Calculated minimum direct gap, mean nearest-neighbour distance and electron affinity of films that contain aluminium

Listed in this table are 9 films that contain aluminium, together with their minimum direct gap, mean nearest-neighbour distance and electron affinity. All values were calculated with PBE using GPAW.

| crystal | crystal structure | film | minimum direct gap (eV) | mean nearest-neighbour distance (Å) | electron affinity (eV) |
|---|---|---|---|---|---|
| AlIn4As5(010) | Cm | 6.5 Å | 0.79 | 2.5903 | 4.50 |
| AlGa3S6(010) | Cm | 3.7 Å | 1.34 | 2.2552 | 4.30 |
| Al3SbAs2(110) | – | 12 Å, Sb at the surface | 0.91 | 2.4819 | 4.23 |
| Al4GaAs5(100) | Imm2 | 8.1 Å | 1.20 | 2.4616 | 4.09 |
| AlGa3Bi2As2(010) | Cm | 10.8 Å | 0.44 | 2.5575 | 4.08 |
| Al3BP4(010) | Cm | 3.7 Å | 1.92 | 2.1070 | 3.98 |
| AlGa4Sb5(100) | Imm2 | 8.8 Å | 0.74 | 2.6763 | 3.97 |
| AlP(10-10) | wurtzite | 16.7 Å | 1.94 | 2.3555 | 3.85 |
| Al2AsP(11-20) | P3m1 | 15.7 Å | 1.70 | 2.3930 | 3.82 |

A tendency is apparent: the mean nearest-neighbour distance is mostly smaller in those crystals where the minimum direct gap is larger. Compare AlIn4As5(010) and AlGa3Bi2As2(010): the minimum direct gap is larger for AlIn4As5(010) (0.79 eV against 0.44 eV), whereas the mean nearest-neighbour distance of AlIn4As5(010) is larger (2.5903 Å against 2.5575 Å). This does not follow the tendency. At the upper end of the range in mean nearest-neighbour distance stands AlGa4Sb5(100), with 2.6763 Å. At the lower end stands Al3BP4(010), with 2.1070 Å.